The table lists volume per atom and density for 14 crystals of two elements, all calculated with PBEsol in VASP 6.6.1.

| crystal | volume per atom (Å³) | density (g/cm³) |
|---|---|---|
| In4Se3 (R-3m) | 25.41 | 6.5 |
| TiO2 (P1) | 24.74 | 1.8 |
| SnS (rock salt) | 23.65 | 5.3 |
| Mg5In2 (C2/m) | 22.65 | 3.7 |
| AlP (P4_2/mnm) | 21.44 | 2.2 |
| ZnP2 (P4_32_12) | 19.34 | 3.6 |
| Li3Sb (I4/mmm) | 17.10 | 3.5 |
| CuRu2 (fluorite) | 14.47 | 10.2 |
| VZn3 (Fmmm) | 13.81 | 7.4 |
| GaRu3 (Cu3Au type) | 13.57 | 11.4 |
| CuRu2 (I4/mcm) | 12.97 | 11.3 |
| TaFe2 (cubic Laves) | 12.54 | 12.9 |
| AlCu3 (Pm-3n) | 12.18 | 7.4 |
| Mn2W (P6_3/mmc) | 12.01 | 13.5 |

At the top of the range in density stood Mn2W with 13.5 g/cm³, and at the bottom TiO2 with 1.8 g/cm³. Where the volume per atom was larger, the density was mostly lower. The comparison of In4Se3 with AlP ran the other way. With 25.41 Å³ against 21.44 Å³, In4Se3 had the larger volume per atom, yet its density of 6.5 g/cm³ was higher than the 2.2 g/cm³ of AlP. The higher density of In4Se3 compared with AlP, despite its larger volume per atom, came from the mean atomic mass: 99.5 u for In4Se3 against 29.0 u for AlP. Density is mean atomic mass over volume per atom, so the heavier atoms outweighed the extra volume. Of the crystals listed, 3 contain ruthenium. Their mean density was 11.0 g/cm³, that of the others 6.2 g/cm³.